### Minimum direct gap and effective electron mass of crystals that contain strontium

For each of 10 crystals that contain strontium the table gives minimum direct gap and effective electron mass from PBEsol calculations run in VASP 6.6.1. All crystal structures had been relaxed with PBE before these calculations.

```json
[
  {"crystal": "SrPbCl4 (R-3m)", "minimum direct gap (eV)": 4.0, "electron mass (mₑ)": 0.756},
  {"crystal": "Sr4Hf3O10 (I4/mmm)", "minimum direct gap (eV)": 3.8, "electron mass (mₑ)": 0.500},
  {"crystal": "SrHfAl2O6 (R32)", "minimum direct gap (eV)": 3.6, "electron mass (mₑ)": 0.604},
  {"crystal": "SrMgCl4 (P4/mmm)", "minimum direct gap (eV)": 3.1, "electron mass (mₑ)": 0.403},
  {"crystal": "BaSrHfTiO6 (Pmmm)", "minimum direct gap (eV)": 2.4, "electron mass (mₑ)": 0.640},
  {"crystal": "SrCaSn2O6 (P4/mmm)", "minimum direct gap (eV)": 2.1, "electron mass (mₑ)": 0.191},
  {"crystal": "BaSrTi2O6 (P4/mmm)", "minimum direct gap (eV)": 1.8, "electron mass (mₑ)": 0.568},
  {"crystal": "Sr2GaAgO4 (P4/mmm)", "minimum direct gap (eV)": 1.6, "electron mass (mₑ)": 0.270},
  {"crystal": "SrCuBiO3 (Cmcm)", "minimum direct gap (eV)": 1.4, "electron mass (mₑ)": 0.428},
  {"crystal": "BaSr2Sn3O9 (P-3m1)", "minimum direct gap (eV)": 1.0, "electron mass (mₑ)": 0.165}
]
```

On the whole, the minimum direct gap is larger for crystals whose effective electron mass is larger. The tendency fails for BaSrHfTiO6 compared with Sr4Hf3O10. Its effective electron mass is larger (0.640 mₑ against 0.500 mₑ), but its minimum direct gap is smaller (2.4 eV against 3.8 eV).